Computed volume per atom and density for a set of crystals of space group Fm-3m

Table 1 gives calculated values of volume per atom and density for 15 crystals of space group Fm-3m. The calculations used PBEsol and were run in GPAW. The mean atomic mass is not a calculated result. It follows directly from the chemical formula.

| crystal | mean atomic mass (u) | volume per atom (Å³) | density (g/cm³) |
|---|---|---|---|
| AuMo3 | 121.2 | 15.85 | 12.7 |
| Sr2ReWO6 | 64.1 | 12.34 | 8.6 |
| TaAlGe2O6 | 44.9 | 11.24 | 6.6 |
| Ti2Ga6C | 58.5 | 15.18 | 6.4 |
| KYSn2O6 | 46.1 | 12.95 | 5.9 |
| Sr2NbInO6 | 47.9 | 13.51 | 5.9 |
| SrCaSn2O6 | 46.1 | 13.14 | 5.8 |
| Cs2AuAsI6 | 129.9 | 38.24 | 5.6 |
| Cs2MnTlF6 | 63.9 | 18.98 | 5.6 |
| ZrGa12 | 71.4 | 22.34 | 5.3 |
| Rb2PtF6 | 53.3 | 17.51 | 5.1 |
| Na3Au | 66.5 | 23.71 | 4.7 |
| ZrC12 | 18.1 | 6.93 | 4.3 |
| Cs2NaScCl6 | 54.6 | 28.18 | 3.2 |
| NaPF6 | 21.0 | 15.11 | 2.3 |

- In most cases, a larger volume per atom goes with a higher mean atomic mass.
- A counterexample is found in Cs2NaScCl6 and AuMo3. With 28.18 Å³ against 15.85 Å³, Cs2NaScCl6 has the larger volume per atom. With 54.6 u against 121.2 u, its mean atomic mass is still lower than that of AuMo3.
- At 38.24 Å³, the volume per atom of Cs2AuAsI6 is the largest in the set. At 6.93 Å³, that of ZrC12 is the smallest.